The values in this table are calculated work function and density of states near the Fermi level for 7 films with (11-20) faces, obtained with rSCAN as implemented in GPAW. Geometries were taken from a prior relaxation with PBEsol.

```
crystal           crystal structure   film  work function (eV)  DOS within 0.2 eV of the Fermi level (states/eV per atom)
AlB2(11-20)                  P6/mmm  9.0 Å                4.90                                                      0.166
TaB2(11-20)                  P6/mmm  6.2 Å                4.94                                                      0.195
CdSnAs2(11-20)                 R-3m  8.0 Å                4.82                                                      0.437
TiNbC2(11-20)                  R-3m  6.2 Å                3.96                                                      0.517
Cu2SeBr(11-20)                  R3m  5.8 Å                5.87                                                      0.941
Co2NiSiGe(11-20)               P3m1  5.7 Å                4.97                                                      0.872
AlWN2(11-20)                   P3m1  7.4 Å                3.64                                                      0.141
```

The work function and the density of states near the Fermi level tend to rise together: a larger work function usually goes with a higher density of states near the Fermi level. The tendency does not hold for AlB2(11-20) and TiNbC2(11-20). Although the work function of AlB2(11-20), 4.90 eV, is larger than that of TiNbC2(11-20), 3.96 eV, its density of states near the Fermi level of 0.166 states/eV per atom is lower than the 0.517 states/eV per atom of TiNbC2(11-20). Cu2SeBr(11-20) has the largest work function, 5.87 eV, while AlWN2(11-20) has the smallest, 3.64 eV. The work function hardly differs between AlB2(11-20) (4.90 eV) and Co2NiSiGe(11-20) (4.97 eV), while the density of states near the Fermi level does: 0.166 states/eV per atom against 0.872 states/eV per atom.